For 7 crystals of space group R-3 we have calculated the formation energy, band gap and maximum atomic spin moment with PBEsol, using VASP 6.6.1, and the results are collected in the following table. One column stands apart: the mean atomic mass is fixed by the formula and is not a result of the calculations.

| crystal | formation energy (eV/atom) | band gap (eV) | mean atomic mass (u) | max. spin moment of an atom (μB) |
|---|---|---|---|---|
| Nd2AlGaO6 | -3.037 | 0.34 | 48.12 | 2.83 |
| Ca2LaRuO6 | -2.469 | 0.32 | 41.61 | 1.96 |
| CdMoF6 | -2.304 | 0.00 | 40.29 | 1.67 |
| BaMoB2O6 | -2.444 | 0.00 | 35.09 | 1.66 |
| La2VCrO6 | -2.935 | 0.00 | 47.68 | 2.70 |
| AlNiO3 | -1.902 | 0.00 | 26.73 | 0.77 |
| Li8CrO6 | -1.949 | 0.00 | 13.57 | 1.95 |

The highest formation energy in the table belongs to AlNiO3 (-1.902 eV/atom), the lowest to Nd2AlGaO6 (-3.037 eV/atom). The formation energy tends to run against the mean atomic mass. Crystals whose mean atomic mass is higher mostly show a lower formation energy, though not in every case. CdMoF6 is an exception: its mean atomic mass is higher than that of BaMoB2O6 (40.29 u against 35.09 u), yet its formation energy is higher, -2.304 eV/atom against -2.444 eV/atom. A word of caution is in order: the calculations do not establish that each of these crystals can be made, and some of them exist only on paper.